Calculated band gap and ionisation energy for films with (110) faces

For 12 films with (110) faces we have calculated the band gap and ionisation energy with HSE06@PBE, using GPAW, and the results are collected in the following table. Before these calculations were made, the crystal structures had been relaxed with a different method, r2SCAN.

| crystal | crystal structure | film | band gap (eV) | ionisation energy (eV) |
|---|---|---|---|---|
| AlSb(110) | zinc blende | 6.6 Å | 0.64 | 5.25 |
| GaP(110) | zinc blende | 9.6 Å | 1.65 | 5.76 |
| SiGe(110) | zinc blende | 7.8 Å, H-capped | 1.85 | 4.89 |
| AgBr(110) | rock salt | 14.0 Å | 2.03 | 6.47 |
| Li4HN(110) | I4_1/a | 3.4 Å | 2.28 | 3.61 |
| AgInTe2(110) | I-42d | 4.5 Å | 2.37 | 5.93 |
| SrCaTe2(110) | P4/mmm | 19.4 Å | 2.59 | 4.99 |
| ZnO(110) | zinc blende | 9.7 Å | 2.78 | 7.40 |
| ZnS(110) | zinc blende | 5.7 Å | 3.56 | 6.82 |
| SiC(110) | zinc blende | 4.6 Å, H-capped | 3.72 | 5.86 |
| SrCl2(110) | fluorite | 17.1 Å | 5.85 | 7.15 |
| BaWO4(110) | I4_1/amd | 5.7 Å | 6.19 | 8.21 |

The band gap ranges from 0.64 eV for AlSb(110) up to 6.19 eV for BaWO4(110). We can see a general tendency here: where the ionisation energy is higher, the band gap is mostly larger as well. AlSb(110) is one case that doesn't fit. Its ionisation energy of 5.25 eV is higher than the 3.61 eV of Li4HN(110). Its band gap of 0.64 eV is smaller than the 2.28 eV of Li4HN(110). A further exception appears when we compare AgBr(110) with SrCaTe2(110). Although AgBr(110) has a higher ionisation energy than SrCaTe2(110), 6.47 eV as opposed to 4.99 eV, its band gap is smaller, at 2.03 eV compared with 2.59 eV.